Below are 10 point defects in crystals that contain silicon. For each one, VASP 6.6.1 calculations at the PBE0 level give the gap between filled and empty levels and maximum atomic spin moment shown. The crystal structures were relaxed with PBE before these calculations.

```
crystal,crystal structure,defect,gap between filled and empty levels (eV),max. spin moment of an atom (μB)
SiC2N4,Pn-3m,"Al-doped, cell of 28 atoms",0.000,0.21
Si3Ge3N8,R3,"N vacancy (next to 3 Si), cell of 27 atoms",0.000,0.10
Si5Ge7,Cm,"Si vacancy (site 4 of 5), cell of 35 atoms",0.000,0.00
SiC,zinc blende,"Ga-doped, cell of 32 atoms",0.000,0.07
Si3SnC4,P3m1,"Sc-doped, +1.5% biaxial strain in the (0001) plane, cell of 32 atoms",0.000,0.14
Si,I-43m,"Al-doped, cell of 46 atoms",0.881,0.05
TiSiC2,P6_3mc,"P-doped, cell of 32 atoms",1.398,0.17
SiSnC2,P6_3mc,25% Bi,1.589,0.40
Si3N4,I-43d,"Si vacancy, cell of 27 atoms",2.217,0.53
MgSiO3,C2/m,"Cu-doped, cell of 30 atoms",5.112,0.77
```

Sort the table by gap between filled and empty levels, and the maximum atomic spin moment mostly increases along with it. Al-doped Si and Al-doped SiC2N4 go against the tendency. The gap between filled and empty levels of Al-doped Si is larger (0.881 eV, compared with 0.000 eV), and still its maximum atomic spin moment is smaller: 0.05 μB compared with 0.21 μB.